Sheets that contain molybdenum: layer spacing, mean nearest-neighbour distance and minimum direct gap

The table lists layer spacing, mean nearest-neighbour distance and minimum direct gap for 14 sheets that contain molybdenum. All values were calculated with PBE+D3(BJ) in GPAW.

| crystal | form | layer spacing (Å) | mean nearest-neighbour distance (Å) | minimum direct gap (eV) |
|---|---|---|---|---|
| MoTeSe | turned 180°, Se over Te | 7.25 | 2.595 | 0.8 |
| MoAsF | 2 layers | 6.08 | 2.312 | 0.9 |
| Mo5Te3Se7 | 2 layers | 6.57 | 2.564 | 1.0 |
| MoTe2 | turned 180°, Te over Mo | 6.84 | 2.712 | 1.1 |
| W2Mo2TeSe7 | 2 layers | 6.47 | 2.544 | 1.3 |
| WMo3Se7S | 2 layers | 6.34 | 2.496 | 1.4 |
| Mo4Se7S | 2 layers | 6.33 | 2.484 | 1.4 |
| W2Mo2SeS7 | 2 layers | 6.12 | 2.413 | 1.4 |
| Mo4Se5S3 | 2 layers | 6.28 | 2.452 | 1.4 |
| WMoS4 | 4 layers | 6.10 | 2.403 | 1.5 |
| MoSe2 | turned 180°, Se over Se | 6.97 | 2.528 | 1.6 |
| MoSeS | 4 layers | 6.17 | 2.445 | 1.6 |
| W2MoS6 | 2 layers | 6.05 | 2.405 | 1.6 |
| MoS2 | turned 180°, S over Mo | 6.06 | 2.401 | 1.7 |

The layer spacing of MoTeSe is the largest here, at 7.25 Å. That of W2MoS6 is the smallest, at 6.05 Å. Where the mean nearest-neighbour distance is larger, the layer spacing is mostly larger too.

Mo5Te3Se7 breaks the tendency. With 2.564 Å, its mean nearest-neighbour distance is larger than the 2.528 Å of MoSe2. Its layer spacing of 6.57 Å is smaller than the 6.97 Å of MoSe2. W2MoS6 and MoAsF likewise go against the tendency. With 2.405 Å, W2MoS6 has the larger mean nearest-neighbour distance of the two. MoAsF has 2.312 Å. Yet the layer spacing of W2MoS6, 6.05 Å, is smaller than that of MoAsF, 6.08 Å.